# Crystals of space group P31m: band gap, lattice parameter a and effective hole mass

For 9 crystals of space group P31m, the band gap, lattice parameter a and effective hole mass shown below come from calculations with r2SCAN+D3(BJ), run in the unnamed plane-wave code.

| crystal | band gap (eV) | a (Å) | hole mass (mₑ) |
|---|---|---|---|
| Al3Ga2InP6 | 1.9 | 6.74 | 0.3 |
| Ga6AsN5 | 1.5 | 5.73 | 0.4 |
| AlGa2In3P6 | 1.5 | 6.90 | 0.3 |
| Al3In3SbAs3P2 | 1.3 | 7.16 | 0.2 |
| B6SbP5 | 1.2 | 5.64 | 0.4 |
| B6Sb5P | 0.9 | 6.22 | 0.3 |
| Ga12Te9Se2S | 0.8 | 6.90 | 0.3 |
| Zn3Hg3TeSe3S2 | 0.4 | 7.12 | 0.2 |
| Zn3Hg3Te2Se3S | 0.4 | 7.29 | 0.1 |

Looking at lattice parameter a alone, Zn3Hg3Te2Se3S leads with 7.29 Å, and B6SbP5 trails with 5.64 Å. Where the lattice parameter a is larger, the effective hole mass is mostly smaller. For lattice parameter a, the 3 crystals that contain sulfur average 7.10 Å, against 6.40 Å for the others.